This table gives calculated values of the band gap, mean nearest-neighbour distance and density for 7 crystals of 5 elements, obtained with rev-vdW-DF2 in VASP.

| crystal | structure | band gap (eV) | mean nearest-neighbour distance (Å) | density (g/cm³) |
|---|---|---|---|---|
| Ti2W2Te6SeS | Pm | 0.00 | 2.6149 | 7.47 |
| W2MoSnTe4Se4 | Cm | 0.00 | 2.6537 | 7.89 |
| Bi2Sb2TeSe3S2 | Cm | 0.45 | 2.7982 | 6.44 |
| Bi4Sb2Te3Se4S2 | P-1 | 0.55 | 2.8357 | 6.88 |
| Ga2In2Te2SeS | Cm | 0.17 | 2.5585 | 5.17 |
| AlGa2Sb3As4P2 | Cm | 0.00 | 2.5029 | 5.08 |
| Bi3Sb3Te3Se4S2 | P1 | 0.48 | 2.8296 | 6.63 |

As a rule, a larger mean nearest-neighbour distance goes with a larger band gap, though not in every case. Compare W2MoSnTe4Se4 (mean nearest-neighbour distance 2.6537 Å, band gap 0.00 eV) with Ga2In2Te2SeS (mean nearest-neighbour distance 2.5585 Å, band gap 0.17 eV). The mean nearest-neighbour distance is larger for W2MoSnTe4Se4, but the band gap is smaller, contrary to the tendency. Averaged over the 3 crystals that contain bismuth, the band gap is 0.49 eV, compared with 0.04 eV for the rest.